### Results for crystals that contain nitrogen: band gap and effective electron mass

Calculated with optB86b-vdW in VASP, the band gap and effective electron mass of 7 crystals that contain nitrogen are collected in the table below. Relaxation of the structures had been done with PBE in advance. Mean atomic masses in the table follow from the formulas and are not results of the calculations.

```
crystal          mean atomic mass (u)  band gap (eV)  electron mass (mₑ)
Ge2SiN4 (I-42d)                    33          2.357                 0.3
Si3Ge3N8 (Cc)                      30          3.115                 0.4
Sc4GaN5 (R3m)                      32          2.356                 0.3
Si9Ge3N16 (P1)                     25          3.771                 0.5
SiGe5N8 (Pm)                       36          2.159                 0.3
Sc4InN5 (R-3m)                     36          0.479                 0.4
Y4GaN5 (R3m)                       50          0.867                 0.2
```

Of all entries, Si9Ge3N16 has the largest band gap, at 3.771 eV, and Sc4InN5 the smallest, at 0.479 eV. Where the mean atomic mass is higher, the band gap tends to be smaller. Ge2SiN4 and Sc4GaN5 go against this tendency. The mean atomic mass of Ge2SiN4 is higher (33 u against 32 u), but its band gap is larger (2.357 eV against 2.356 eV). Averaged over the 4 crystals that contain germanium, the band gap is 2.851 eV. For the rest it is 1.234 eV.